Crystals of space group Pm-3m that contain nitrogen: density, density of states near the Fermi level, formation energy and lattice parameter a

This section reports calculated density, density of states near the Fermi level, formation energy and lattice parameter a for 7 crystals of space group Pm-3m that contain nitrogen. All values come from r2SCAN calculations carried out in the unnamed plane-wave code.

```
crystal,density (g/cm³),DOS within 0.2 eV of the Fermi level (states/eV per atom),formation energy (eV/atom),a (Å)
Hf4C3N,12.933,0.165,-1.39,4.6120
Zr4C3N,6.722,0.188,-1.33,4.6799
Ti4C3N,5.040,0.208,-1.31,4.3010
Sc3InN,4.954,0.475,-1.29,4.4546
Er3InN,9.652,1.542,-1.21,4.7693
Y3InN,5.902,0.396,-1.20,4.8099
InNi3N,8.961,0.347,-0.14,3.8372
```

Of the crystals listed, InNi3N has the highest formation energy, at −0.14 eV/atom, and Hf4C3N the lowest formation energy, at −1.39 eV/atom. Taken as a whole, the table suggests that a higher formation energy usually accompanies a higher density of states near the Fermi level. Sc3InN and InNi3N illustrate an exception: the density of states near the Fermi level of Sc3InN (0.475 states/eV per atom) is higher than that of InNi3N (0.347 states/eV per atom), but the formation energy of Sc3InN (−1.29 eV/atom) is lower than that of InNi3N (−0.14 eV/atom). Averaged over the 4 crystals that contain indium, the formation energy is −0.96 eV/atom. For the remaining crystals the average is −1.34 eV/atom.